Listed are 10 films that contain iridium with their work function and density of states near the Fermi level, as calculated by LDA in VASP 6.6.1. Structures relaxed previously with r2SCAN were used for these calculations.

\begin{tabular}{lrrrr}
\hline
crystal & crystal structure & film & work function (eV) & DOS within 0.2 eV of the Fermi level (states/eV per atom) \\
\hline
Zr2Ir(101) & I4/mcm & 8.5 Å & 4.0 & 1.094 \\
CoIrSiGe(100) & P2\_1 & 18.4 Å & 4.8 & 0.583 \\
IrSi2(111) & fluorite & 16.4 Å & 5.2 & 0.430 \\
Ti2NiIrSi2(100) & Pmn2\_1 & 3.7 Å & 4.8 & 1.048 \\
IrRu(11-20) & R-3m & 8.1 Å & 4.9 & 1.411 \\
Ba2IrO4(001) & I4/mmm & 6.6 Å & 2.4 & 0.549 \\
IrW(001) & Pmma & 19.2 Å & 5.4 & 0.737 \\
IrO2(101) & rutile & 5.2 Å & 5.6 & 0.727 \\
ZrIr2MoSi2(100) & Pmn2\_1 & 7.6 Å & 4.8 & 0.745 \\
In2Ir(110) & antifluorite & 4.5 Å & 4.5 & 0.603 \\
\hline
\end{tabular}

The density of states near the Fermi level is highest for IrRu(11-20), with 1.411 states/eV per atom, and lowest for IrSi2(111), with 0.430 states/eV per atom. The density of states near the Fermi level and the work function do not appear to be related in any clear way here.